**Crystals that contain calcium and their calculated formation energy, volume per atom and maximum atomic spin moment**

Listed below are the calculated formation energy, volume per atom and maximum atomic spin moment of 8 crystals that contain calcium. The calculations were done with PBE in VASP 6.6.1.

```
crystal              formation energy (eV/atom)  volume per atom (Å³)  max. spin moment of an atom (μB)
Ca2Mn6AsP4 (I4mm)                        −0.593                 14.97                              2.03
CaCr4Au (P2_1/m)                          0.563                 16.38                              1.70
Ca2MnHgO4 (P4/mmm)                       −2.042                 16.61                              2.53
Ca2Ni4Ag3 (Cmcm)                         −0.010                 17.85                              0.20
CaNi2Ag (I4_1/amd)                       −0.024                 18.11                              0.00
CaMnS3 (P6_3mc)                          −0.977                 20.46                              2.77
Ca2FePtAs2 (Pmc2_1)                      −0.743                 21.19                              2.11
CaMg4Co (Cmmm)                            0.062                 22.06                              0.67
```

Among the crystals in the table, CaCr4Au has the highest formation energy (0.563 eV/atom) and Ca2MnHgO4 has the lowest formation energy (−2.042 eV/atom). In most cases, a larger maximum atomic spin moment goes together with a lower formation energy. CaCr4Au is an exception to this trend: its maximum atomic spin moment is larger than that of CaNi2Ag (1.70 μB against 0.00 μB), yet its formation energy is higher (0.563 eV/atom against −0.024 eV/atom). The mean formation energy is −1.204 eV/atom for the 3 crystals that contain manganese and −0.030 eV/atom for all other entries.